## Calculated density, shear modulus, maximum zone-centre phonon frequency without LO shift and density of states near the Fermi level for crystals of two elements

For this exercise we calculated the density, shear modulus, maximum zone-centre phonon frequency without LO shift and density of states near the Fermi level of 13 crystals of two elements with PBEsol, using VASP, and collected the results in the table.

```
crystal,density (g/cm³),shear modulus (GPa),"max. phonon at Γ, no LO shift (cm⁻¹)",DOS within 0.2 eV of the Fermi level (states/eV per atom)
IrRu3 (Cu3Au type),15.20,239.00,165.5,0.914
ZrPt (Cmcm),12.72,58.63,193.3,0.440
Ag2Pt3 (C2/m),17.11,59.91,193.9,0.843
TaSb2 (C2/m),10.61,79.38,229.7,0.135
IrRu2 (CdI2 type),16.05,236.25,248.5,0.894
SnC (rock salt),8.13,105.79,259.1,0.420
MnCo (CsCl type),8.54,113.70,273.0,0.909
MgAl (P4/mmm),2.25,33.19,280.9,0.404
CuS (zinc blende),4.71,15.48,284.1,0.787
LiGa3 (Cu3Au type),5.64,23.26,318.3,0.343
Li3Mg (Fm-3m),0.94,6.79,338.5,0.536
Be2B (antifluorite),2.02,113.98,703.4,0.248
LaH2 (fluorite),5.35,33.30,963.5,0.315
```

Of the crystals in the table, LaH2 has the highest maximum zone-centre phonon frequency without LO shift, 963.5 cm⁻¹, and IrRu3 has the lowest, 165.5 cm⁻¹. In most cases, the crystal with the higher density has the lower maximum zone-centre phonon frequency without LO shift. Compare Ag2Pt3 with IrRu3. Although Ag2Pt3 has the higher density of the two (17.11 g/cm³ against 15.20 g/cm³), its maximum zone-centre phonon frequency without LO shift of 193.9 cm⁻¹ is higher than the 165.5 cm⁻¹ of IrRu3.